Transverse speed of sound, Young's modulus and volume per atom for crystals that contain oxygen

The table below gives the transverse speed of sound, Young's modulus and volume per atom of 6 crystals that contain oxygen, which I calculated with r2SCAN in VASP.

| crystal | transverse speed of sound (km/s) | Young's modulus (GPa) | volume per atom (Å³) |
|---|---|---|---|
| GeO2 (P3_121) | 2.476 | 65 | 13.720 |
| TiO2 (C2/m) | 4.287 | 183 | 11.952 |
| Sr2NbAlO6 (Fm-3m) | 4.623 | 291 | 11.815 |
| TiO2 (Pbcn) | 4.751 | 256 | 10.263 |
| TiGeO4 (Cmmm) | 5.081 | 336 | 9.962 |
| SnSiO4 (Cmmm) | 4.878 | 357 | 9.861 |

- The volume per atom is largest for GeO2 and smallest for SnSiO4.
- On the whole, the volume per atom falls as the Young's modulus rises, though not for every pair.
- The tendency does not hold for Sr2NbAlO6 and TiO2 (Pbcn). Although Sr2NbAlO6 has the higher Young's modulus, 291 GPa compared with 256 GPa, its volume per atom of 11.815 Å³ is larger than the 10.263 Å³ of TiO2 (Pbcn).